For 19 crystals of space group P1 I calculated the longitudinal speed of sound, density and volume per atom with MACE-MPA-0, running the calculations in MACE. The results are in the table that follows.

```
crystal,longitudinal speed of sound (km/s),density (g/cm³),volume per atom (Å³)
NaLi7B4O10,6.351,2.103,9.861
TiSiSnO6,3.610,3.189,16.819
Na8TeSeO10,5.207,3.608,12.667
Si2AsP3O14,8.640,3.666,10.148
K4Zn3CdO6,4.752,4.011,16.589
Ti5V3O16,8.101,4.072,11.012
TiV7O16,7.674,4.202,10.873
Al2In2SbAs2P,4.606,4.519,26.924
ZnAl6In3,3.562,4.662,20.362
BaSrCd2As4O14,4.352,4.903,14.986
ScGa11Ge6O30,6.517,5.164,11.575
CdSiGeSnO7,6.288,5.196,12.894
Al3GaIn2N6,7.411,5.216,12.320
In4AsPO10,5.043,5.553,13.553
ZrHf2SnO8,6.140,7.994,12.029
ReWMo2As4P4,5.592,8.694,15.686
Zr3Hf3O2,4.840,9.834,17.754
Ta4Nb2C2N,5.683,12.581,13.897
Co2NiCu3Ir2,4.889,12.603,12.379
```

Of all the crystals here, Si2AsP3O14 has the highest longitudinal speed of sound (8.640 km/s), while ZnAl6In3 has the lowest (3.562 km/s). A larger volume per atom usually goes with a lower longitudinal speed of sound here.

Compare Ta4Nb2C2N with Co2NiCu3Ir2. Although Ta4Nb2C2N has the larger volume per atom, 13.897 Å³ against 12.379 Å³, its longitudinal speed of sound of 5.683 km/s is higher than that of Co2NiCu3Ir2, 4.889 km/s. In volume per atom, Al3GaIn2N6 and Co2NiCu3Ir2 are nearly twins (12.320 Å³ and 12.379 Å³). In longitudinal speed of sound they are not, with 7.411 km/s for Al3GaIn2N6 and 4.889 km/s for Co2NiCu3Ir2.